Band gap, effective electron mass and effective hole mass of crystals that contain sulfur

Logged here are 10 crystals that contain sulfur with their band gap, effective electron mass and effective hole mass, computed at the PBE+D3 level using GPAW 26.7.0. The crystal structures had been relaxed beforehand with PBE. The column of mean atomic mass comes from the chemical formula, not from the calculations.

| crystal | structure | band gap (eV) | electron mass (mₑ) | mean atomic mass (u) | hole mass (mₑ) |
|---|---|---|---|---|---|
| Na2LiS3 | Amm2 | 0.60 | 0.35 | 25 | 0.9 |
| SiGeS4 | P2_1 | 1.84 | 1.26 | 38 | 1.6 |
| MgZn7S8 | P3m1 | 2.16 | 0.18 | 46 | 0.5 |
| Li2CuTeS3I | Cm | 1.09 | 0.38 | 54 | 0.8 |
| Cs2CdAu4S4 | Ibam | 2.09 | 0.48 | 118 | 2.5 |
| Ca2Zn2SeS3 | P3m1 | 1.57 | 0.22 | 48 | 0.5 |
| Sn4TeSeS6 | Cm | 0.32 | 0.37 | 73 | 0.7 |
| Zn2Be2SeS3 | P3m1 | 2.03 | 0.23 | 40 | 0.4 |
| GaCuSeS | Cc | 0.36 | 0.07 | 61 | 0.2 |
| Au2PbS3 | Cc | 0.38 | 0.36 | 116 | 0.4 |

The effective electron mass is largest for SiGeS4 (1.26 mₑ) and smallest for GaCuSeS (0.07 mₑ). On the whole, crystals with a larger effective electron mass also have a larger effective hole mass. The tendency is not without exceptions. Sn4TeSeS6 goes against this: its effective electron mass is larger than that of Na2LiS3 (0.37 mₑ against 0.35 mₑ), yet its effective hole mass is smaller (0.7 mₑ against 0.9 mₑ). PBE+D3 tends to give band gaps below the measured values.